In this example, the unnamed code and PBEsol were used to calculate the elastic constant C44, elastic constant C13, maximum zone-centre phonon frequency without LO shift and Poisson's ratio for 16 crystals of four elements, and the results are collected in the table below.

\begin{tabular}{lrrrr}
\hline
crystal & C44 (GPa) & C13 (GPa) & max. phonon at Γ, no LO shift (cm⁻¹) & Poisson's ratio \\
\hline
BaYSe2F (P4/mmm) & 19.2 & 16.87 & 431.1 & 0.2687 \\
Th2AsIO2 (P4mm) & 45.2 & 19.32 & 455.6 & 0.1085 \\
GaIn5SbAs5 (P3m1) & 21.0 & 29.55 & 241.1 & 0.2958 \\
Cd5Te2Se2S (R3m) & 12.6 & 33.64 & 267.3 & 0.3611 \\
Li2GaInS4 (I-4) & 28.7 & 38.13 & 391.0 & 0.3102 \\
GaIn3Sb2As2 (P-4m2) & 30.2 & 39.24 & 226.3 & 0.3038 \\
Zn3CdSe2S2 (R3m) & 22.1 & 42.59 & 330.7 & 0.3271 \\
CdAg2GeSe4 (I-42m) & 20.7 & 50.48 & 260.9 & 0.3788 \\
MgCu3Se2S2 (P3m1) & 11.2 & 56.84 & 361.5 & 0.4078 \\
Ba2SnPbO6 (P4/mmm) & 71.6 & 65.68 & 642.2 & 0.2422 \\
HfZn4SiO8 (I-4) & 38.6 & 108.86 & 841.7 & 0.3850 \\
TiTaSi2C4 (P3m1) & 41.7 & 122.87 & 821.7 & 0.3279 \\
TiAlNiRu (P4mm) & 89.9 & 124.36 & 411.2 & 0.2903 \\
TaNbCN (P-6m2) & 149.2 & 130.35 & 692.7 & 0.2516 \\
ZrHf2C2N (P3m1) & 205.8 & 133.71 & 652.0 & 0.1949 \\
NbPtIrRu (P4mm) & 103.7 & 199.63 & 229.8 & 0.3172 \\
\hline
\end{tabular}

As a general pattern, the elastic constant C13 tends to be higher where the elastic constant C44 is higher. Some crystals may not follow it. Looking closely, Th2AsIO2 and MgCu3Se2S2 do not fit the pattern. The elastic constant C44 is 45.2 GPa for Th2AsIO2 and 11.2 GPa for MgCu3Se2S2, while the elastic constant C13 is 19.32 GPa for Th2AsIO2 and 56.84 GPa for MgCu3Se2S2, so the elastic constant C13 of Th2AsIO2 is lower. The 3 crystals that contain carbon have a mean elastic constant C44 of 132.2 GPa. For the others, the mean is 39.6 GPa. The highest elastic constant C44 belongs to ZrHf2C2N, at 205.8 GPa. At the other end sits MgCu3Se2S2, whose elastic constant C44 of 11.2 GPa is the lowest in the table.